Films that contain oxygen compared by band gap and ionisation energy

For 13 films that contain oxygen, the following table gives the band gap and ionisation energy as calculated with LDA in SIESTA. All calculations start from crystal structures relaxed with r2SCAN.

```
crystal           crystal structure    film  band gap (eV)  ionisation energy (eV)
SiO2(100)                    rutile   6.3 Å            4.7                   8.952
ZrO2(101)                  P4_2/nmc  11.8 Å            3.5                   6.917
SnSiO4(110)                  C222_1   5.1 Å            2.6                   8.518
ScInCu2O4(11-20)              P-3m1   4.9 Å            0.6                   4.705
YNbO4(001)                     P2/c   5.3 Å            4.0                   7.394
InGaZnO4(11-20)                 R3m   6.6 Å            1.6                   6.612
Na3BiO4(100)                  I-42m   7.9 Å            0.7                   5.837
Al2O3(11-20)                    R3m   6.0 Å            4.0                   7.071
Ag2SO4(010)                    Fddd   8.5 Å            1.2                   6.339
SrBi2O6(11-20)                P-31m   8.4 Å            0.6                   6.935
KTcO4(001)                   I4_1/a   6.3 Å            3.5                   7.634
Nb2O5(010)                     Pmmn  19.3 Å            1.1                   6.024
Ga2O3(100)                     C2/m  17.9 Å            2.1                   7.290
```

Looking down the ionisation energy column, the largest value belongs to SiO2(100) (8.952 eV) and the smallest to ScInCu2O4(11-20) (4.705 eV). As a rule of thumb, the ionisation energy tends to be higher where the band gap is larger. There are exceptions. Al2O3(11-20) goes against this: its band gap is larger than that of SnSiO4(110) (4.0 eV against 2.6 eV), yet its ionisation energy is lower (7.071 eV against 8.518 eV). Ag2SO4(010) is a further exception. Its band gap is larger than that of SrBi2O6(11-20) (1.2 eV against 0.6 eV), yet its ionisation energy is lower than that of SrBi2O6(11-20) (6.339 eV against 6.935 eV).